### Crystals of three elements: computed minimum direct gap and density

Below are the minimum direct gap and density of 8 crystals of three elements. These were computed, not measured. We used PBE as run in GPAW 26.7.0.

```
crystal	minimum direct gap (eV)	density (g/cm³)
SiGeO4 (P321)	3.525	2.632
HgPbS2 (R-3m)	0.877	8.103
GeSnTe2 (R3m)	0.545	6.106
Cu7AgO4 (R-3m)	0.318	6.071
MgSnO3 (R-3)	2.866	5.441
Ga2HgS4 (I-4)	1.570	4.641
BaPtF6 (R-3)	2.658	5.070
Zr3Sn3N8 (Imm2)	0.951	6.436
```

A larger minimum direct gap generally went with a lower density. This was a tendency, not a strict rule. The tendency failed for HgPbS2 and Cu7AgO4. HgPbS2 had a larger minimum direct gap (0.877 eV against 0.318 eV). But its density of 8.103 g/cm³ was higher than the 6.071 g/cm³ of Cu7AgO4. Of all the crystals, HgPbS2 reached the highest density: 8.103 g/cm³. SiGeO4 had the lowest density: 2.632 g/cm³.